Table of mean nearest-neighbour distance, ionisation energy and minimum direct gap for sheets that contain tellurium

The table below holds the mean nearest-neighbour distance, ionisation energy and minimum direct gap of 7 sheets that contain tellurium. All values were calculated with rSCAN in VASP.

| crystal | mean nearest-neighbour distance (Å) | ionisation energy (eV) | minimum direct gap (eV) |
|---|---|---|---|
| GaTe | 2.55 | 5.55 | 2.2 |
| PtTe2 | 2.69 | 4.98 | 1.2 |
| WTe2 | 2.73 | 4.90 | 1.1 |
| InTe | 2.83 | 5.69 | 1.9 |
| ZrTe2 | 2.93 | 5.99 | 1.0 |
| BiSb3Te3Se3 | 2.89 | 5.39 | 1.1 |
| CdBiSbTe4 | 3.03 | 5.29 | 1.0 |

On the whole, the mean nearest-neighbour distance falls as the minimum direct gap rises, though not in every case. The tendency does not hold for InTe and PtTe2: the minimum direct gap of InTe is larger (1.9 eV against 1.2 eV), but its mean nearest-neighbour distance, 2.83 Å, is larger than that of PtTe2, 2.69 Å.